### On the density and lattice parameter a of crystals of the Cu3Au type

The following table gathers calculated density and lattice parameter a for 9 crystals of the Cu3Au type. The calculations were performed in UPET at the PET-MAD-S 1.6 level.

```
crystal  density (g/cm³)   a (Å)
La3Mg               5.55  5.0900
Mg3Bi               4.90  4.5726
ScIn3               7.16  4.4860
Zr3Al               5.88  4.3948
Al3In               4.45  4.1797
CdAu3              16.05  4.1747
Au3Pd              16.95  4.0880
Pt3Rh              19.08  3.9122
V3Ag                7.49  3.8667
```

Taken as a whole, the table shows the density decreasing as the lattice parameter a increases, albeit not in every case. The tendency does not hold for La3Mg and Al3In. Although the lattice parameter a of La3Mg is larger (5.0900 Å as against 4.1797 Å), its density of 5.55 g/cm³ is higher than the 4.45 g/cm³ of Al3In.

The tendency is also broken by Au3Pd and V3Ag. Of the two, Au3Pd has the larger lattice parameter a, 4.0880 Å as against 3.8667 Å, while its density (16.95 g/cm³) is nonetheless higher than that of V3Ag (7.49 g/cm³). At 5.0900 Å, the lattice parameter a of La3Mg is the largest in the table, whereas that of V3Ag, at 3.8667 Å, is the smallest. Consider Pt3Rh and V3Ag. Their lattice parameters a are nearly equal, 3.9122 Å against 3.8667 Å, whereas their densities, 19.08 g/cm³ against 7.49 g/cm³, are not.